# Properties of point defects in crystals that contain germanium: defect formation energy and density of states near the Fermi level

Calculations with PBEsol in the unnamed plane-wave code supplied the defect formation energy and density of states near the Fermi level shown below for 8 point defects in crystals that contain germanium.

| crystal | crystal structure | defect | defect formation energy (eV) | DOS within 0.4 eV of the Fermi level (states/eV per atom) |
|---|---|---|---|---|
| Ni2Pt2Si3Ge | Pm | Si vacancy (next to 4 Ni, 2 Pt and 2 Si), cell of 31 atoms | 1.8 | 0.269 |
| Hf3Ge2 | P4/mbm | Ge vacancy, cell of 29 atoms | 1.5 | 0.711 |
| NiPdGe2 | Pmn2_1 | Ni vacancy, cell of 31 atoms | 1.3 | 0.317 |
| Co3NiSi3Ge | R3 | Ni vacancy, cell of 31 atoms | 1.3 | 0.365 |
| Ge3Sn | Fmm2 | Sn-on-Ge antisite (next to 2 Ge and 2 Sn), cell of 32 atoms | 0.4 | 0.113 |
| Hf2SiGeTe2 | P-4m2 | Ge-on-Si antisite, cell of 24 atoms | 0.1 | 0.175 |
| Ir4SiGe3 | R3 | Si-on-Ge antisite, cell of 32 atoms | -0.9 | 0.202 |
| Ge2Sn | P3m1 | F interstitial, cell of 25 atoms | -2.2 | 0.136 |

As a rule, though not without exceptions, the crystals whose density of states near the Fermi level is higher also have the higher defect formation energy. The tendency does not hold for the Ni vacancy in Co3NiSi3Ge and the Si vacancy in Ni2Pt2Si3Ge. With a density of states near the Fermi level of 0.365 states/eV per atom, the Ni vacancy in Co3NiSi3Ge exceeds the Si vacancy in Ni2Pt2Si3Ge (0.269 states/eV per atom), while its defect formation energy of 1.3 eV is lower than the 1.8 eV of the Si vacancy in Ni2Pt2Si3Ge. Another exception concerns the Si-on-Ge antisite in Ir4SiGe3 and the Sn-on-Ge antisite in Ge3Sn. Of the two, the Si-on-Ge antisite in Ir4SiGe3 has the higher density of states near the Fermi level, 0.202 states/eV per atom as opposed to 0.113 states/eV per atom, whereas its defect formation energy is lower: -0.9 eV for the Si-on-Ge antisite in Ir4SiGe3 and 0.4 eV for the Sn-on-Ge antisite in Ge3Sn. Of the crystals listed, the Ge vacancy in Hf3Ge2 has the highest density of states near the Fermi level, at 0.711 states/eV per atom, and the Sn-on-Ge antisite in Ge3Sn the lowest, at 0.113 states/eV per atom.

Defect energies are given for neutral defects, with atoms exchanged with the pure elements.